## Elastic constant C11, linear thermal expansion coefficient at 300 K and lattice parameter a in crystals of space group R-3c

This entry lists 13 crystals of space group R-3c together with their elastic constant C11, linear thermal expansion coefficient at 300 K and lattice parameter a, which I obtained from PET-OMAD-S calculations in UPET.

\begin{tabular}{lrrr}
\hline
crystal & C11 (GPa) & linear thermal expansion at 300 K (×10⁻⁶/K) & a (Å) \\
\hline
InBO3 & 319.56 & 4.5 & 4.853 \\
AlBO3 & 493.19 & 6.3 & 4.478 \\
GaBO3 & 429.40 & 6.8 & 4.585 \\
Ga2O3 & 373.52 & 7.3 & 5.004 \\
Al2S3 & 176.19 & 8.6 & 6.029 \\
MgCO3 & 263.72 & 9.5 & 4.650 \\
Ga2S3 & 147.96 & 11.2 & 6.134 \\
Ga2Se3 & 110.47 & 13.5 & 6.487 \\
LuBSe3 & 100.14 & 14.9 & 6.355 \\
GaF3 & 83.01 & 22.5 & 5.000 \\
AlF3 & 103.42 & 22.7 & 4.975 \\
InF3 & 40.35 & 32.8 & 5.413 \\
NaNO3 & 60.12 & 50.5 & 5.125 \\
\hline
\end{tabular}

- Of all entries, NaNO3 comes out with the largest linear thermal expansion coefficient at 300 K (50.5 ×10⁻⁶/K), while InBO3 has the smallest (4.5 ×10⁻⁶/K).
- There is a tendency for the linear thermal expansion coefficient at 300 K to be smaller in crystals whose elastic constant C11 is higher, but it does not hold for every pair.
- An exception I find is GaBO3, whose elastic constant C11 (429.40 GPa) is higher than that of InBO3 (319.56 GPa) while its linear thermal expansion coefficient at 300 K (6.8 ×10⁻⁶/K) is larger than that of InBO3 (4.5 ×10⁻⁶/K).